### Notes on formation energies of crystals that contain boron

For 12 crystals that contain boron I calculated the formation energies with PBE+D3(BJ), using VASP. The results are in the table. The mean atomic mass needs no calculation beyond the formula itself.

```
crystal    structure  formation energy (eV/atom)  mean atomic mass (u)
In3B5N8         Imm2                        0.06                  31.9
GaB3Sb2N2         Cm                        0.03                  46.7
AlBSb2         P-6m2                        1.05                  70.3
AlB2N3          P3m1                       -0.70                  15.1
InB3As2N2       Imm2                        0.37                  40.6
InB3N4          Pmm2                       -0.11                  25.4
InB7N8            Cm                       -0.88                  18.9
AlB3As2N2       Imm2                        0.02                  29.7
AlBN2           Imm2                       -0.98                  16.5
GaB3As2N2       Imm2                        0.20                  35.0
ScBP2           P3m1                       -0.45                  29.4
InB5P2N4        Amm2                        0.01                  23.9
```

As a rule in this table, a higher formation energy goes together with a higher mean atomic mass. An exception is GaB3As2N2: its formation energy is higher than that of GaB3Sb2N2 (0.20 eV/atom against 0.03 eV/atom), yet its mean atomic mass is lower (35.0 u against 46.7 u). Likewise, InB5P2N4 does not follow the trend when set against ScBP2: with 0.01 eV/atom its formation energy is higher than the -0.45 eV/atom of ScBP2, and still its mean atomic mass is lower (23.9 u vs. 29.4 u). Replacing one element by the next in its group gives AlB3As2N2 0.02 eV/atom, GaB3As2N2 0.20 eV/atom, InB3As2N2 0.37 eV/atom, so the formation energy rises at each step. AlBSb2 has the highest formation energy in the table, 1.05 eV/atom, and AlBN2 has the lowest formation energy, -0.98 eV/atom.